**Calculated defect formation energy and maximum gap near the Fermi level of oxygen vacancies in crystals that contain oxygen**

Each row is one of 14 oxygen vacancies in crystals that contain oxygen, and the columns give its defect formation energy and maximum gap near the Fermi level as calculated with PBEsol using GPAW 26.7.0.

```
crystal     crystal structure                                                                              defect  defect formation energy (eV)  max. gap near the Fermi level (eV)
PbGeO3                   C2/m                                          O vacancy (next to 2 Ge), cell of 29 atoms                           3.8                               0.497
Mg2ZnO3                  Immm  O vacancy (site 2 of 2), +1.5% biaxial strain in the (001) plane, cell of 29 atoms                           5.5                               2.401
GeSnO4                   Cmmm                                 O vacancy (next to 1 Ge and 2 Sn), cell of 23 atoms                           3.9                               1.412
Cu2O                     R-3m                                                         O vacancy, cell of 23 atoms                           2.6                               1.274
ZrTiPb2O6                Amm2                                          O vacancy (next to 2 Zr), cell of 29 atoms                           5.1                               0.887
Ta2O5                    Pbam                                           O vacancy (site 3 of 3), cell of 27 atoms                           6.3                               2.246
SiGe2SnO8                  P1                                           O vacancy (site 7 of 8), cell of 35 atoms                           3.4                               3.010
Ta3SbO10                   Pm                                          O vacancy (site 8 of 10), cell of 27 atoms                           2.0                               2.335
YScTa2O8                   P2                            O vacancy (next to 1 Sc, 1 Ta and 1 Y), cell of 23 atoms                           6.8                               2.986
Mg2Zn2CdO5                R3m                                           O vacancy (site 2 of 5), cell of 29 atoms                           5.3                               0.215
MgZn4CdO6                Pmm2                                 O vacancy (next to 1 Mg and 3 Zn), cell of 23 atoms                           4.3                               0.754
MgSiO3                   C2/m                                 O vacancy (next to 1 Mg and 2 Si), cell of 29 atoms                           6.5                               2.397
CdO                      Imm2                  O vacancy, −1% biaxial strain in the (110) plane, cell of 31 atoms                           2.4                               1.086
ZnO                      Imm2                O vacancy, −4.5% biaxial strain in the (110) plane, cell of 31 atoms                           3.4                               1.913
```

Knowing the maximum gap near the Fermi level of a crystal here tells you little about its defect formation energy. Averaged over the 3 crystals that contain cadmium, the maximum gap near the Fermi level is 0.685 eV. The remaining crystals average 1.942 eV.

The defect energies are for neutral defects, with atoms exchanged with the pure elements.